Results for crystals that contain sulfur: band gap, mean nearest-neighbour distance and density

This table contains band gap, mean nearest-neighbour distance and density of 7 crystals that contain sulfur, computed at the r2SCAN+D3(BJ) level with the unnamed plane-wave code.

```
crystal             band gap (eV)  mean nearest-neighbour distance (Å)  density (g/cm³)
Ga2S5 (C2/m)                 1.66                                 2.27            3.340
V3GeS8 (Immm)                0.00                                 2.32            3.657
Hg3Sb2S2Cl8 (C2/m)           3.10                                 2.51            4.967
Ag2GeTeS2 (Imm2)             0.43                                 2.38            5.359
WMo3SeS7 (Cm)                0.98                                 2.41            5.879
GaTlSeS (P-6m2)              0.29                                 2.52            6.114
PtS2 (P6_3/mmc)              0.00                                 2.44            7.862
```

The density ranges from 3.340 g/cm³ for Ga2S5 to 7.862 g/cm³ for PtS2. Crystals with a higher density mostly have a larger mean nearest-neighbour distance as well. Not all crystals follow this pattern. For WMo3SeS7, the density is 5.879 g/cm³ and thus higher than the 4.967 g/cm³ of Hg3Sb2S2Cl8, while the mean nearest-neighbour distance of WMo3SeS7 (2.41 Å) is smaller than that of Hg3Sb2S2Cl8 (2.51 Å). The synthesis of all of these crystals is not shown to be possible by such calculations. Some exist only on paper.